Crystals of space group R3m: computed band gap and formation energy

For 8 crystals of space group R3m, the band gap and formation energy were calculated with PBEsol using SIESTA. The values are given below. Unlike the other columns, the mean atomic mass is taken from the formula rather than from the calculations.

```
crystal,band gap (eV),formation energy (eV/atom),mean atomic mass (u)
AlWMo3S8,0.000,-1.05,58.1
NiAgPI,0.000,0.03,81.1
Al7GaAu4,0.000,-0.37,87.2
CdHgS2,0.286,-0.49,94.3
HfSiC2,1.170,-0.04,57.6
In3B2As5,0.000,0.19,74.1
Al5As4P,1.339,-0.47,46.6
HfGe2N4,1.012,-0.66,54.3
```

Band gap and mean atomic mass run roughly against each other: the crystals with a larger band gap mostly have a lower mean atomic mass. Exceptions exist, such as CdHgS2 compared with AlWMo3S8. The band gap of CdHgS2 (0.286 eV) is larger than that of AlWMo3S8 (0.000 eV), but its mean atomic mass (94.3 u) is higher than 58.1 u.

As is usual for PBEsol, the calculated band gaps are expected to be smaller than measured gaps.